The table lists the calculated change in volume per atom and distance to the site's neighbours of 13 point defects in crystals that contain tungsten. All values were obtained with PBEsol in VASP.

| crystal | crystal structure | defect | change in volume (%) | mean distance to neighbours (Å) |
|---|---|---|---|---|
| W3MoO12 | P4mm | Nb-doped, cell of 32 atoms | 0.931 | 1.920 |
| Ir3WO8 | R-3 | 12.5% N | -0.068 | 1.934 |
| K2ZrWO6 | P4/mmm | Ge-doped, cell of 40 atoms | -3.005 | 1.970 |
| VCrWN3 | P3m1 | 8.33% C | 0.150 | 2.092 |
| V3WC4 | Pm-3m | 6.25% B | 0.495 | 2.165 |
| TaWN2 | Pmm2 | 16.7% O | 0.750 | 2.258 |
| W3Mo2P3C2 | P3m1 | 16.7% Ta | 0.617 | 2.363 |
| HfWCN | P3m1 | 25% S | 5.471 | 2.372 |
| WSi2 | I4/mmm | 5.56% Ga | 0.608 | 2.639 |
| WMo2 | CdI2 type | 11.1% Cr | -1.073 | 2.685 |
| WMo3 | Immm | 6.67% Ta | 0.608 | 2.739 |
| W3Mo | I4/mmm | 25% Nb, +1% biaxial strain in the (001) plane | 0.410 | 2.753 |
| Zr3Ru2WSi3 | Amm2 | 11.1% Hf | -0.265 | 2.857 |

When the crystals are compared by change in volume per atom, no consistent trend in the distance to the site's neighbours is observed. The change in volume per atom ranges from -3.005 % for Ge-doped K2ZrWO6 to 5.471 % for HfWCN with 25% S.